**Crystals of space group P4/mmm that contain chlorine: volume per atom, elastic constant C44 and bulk modulus**

The table lists the volume per atom, elastic constant C44 and bulk modulus of 8 crystals of space group P4/mmm that contain chlorine, calculated with PBEsol in VASP.

| crystal | volume per atom (Å³) | C44 (GPa) | bulk modulus (GPa) |
|---|---|---|---|
| MgZr2N3Cl | 13.5 | 28 | 166.08 |
| MgZr2As3Cl | 21.6 | 28 | 86.15 |
| KNaCl2 | 26.7 | 8 | 21.28 |
| Cs2AgAsCl6 | 27.5 | 11 | 29.86 |
| LaSc2S4Cl | 27.8 | 7 | 59.54 |
| Cs2ScAgCl6 | 28.3 | 10 | 23.30 |
| CsGeBrCl2 | 29.9 | 10 | 29.34 |
| Rb4HCl3 | 33.6 | 5 | 15.65 |

The table shows a tendency for the elastic constant C44 to increase with the bulk modulus. Compare LaSc2S4Cl with Cs2ScAgCl6: LaSc2S4Cl has the higher bulk modulus (59.54 GPa versus 23.30 GPa) but the lower elastic constant C44 (7 GPa versus 10 GPa).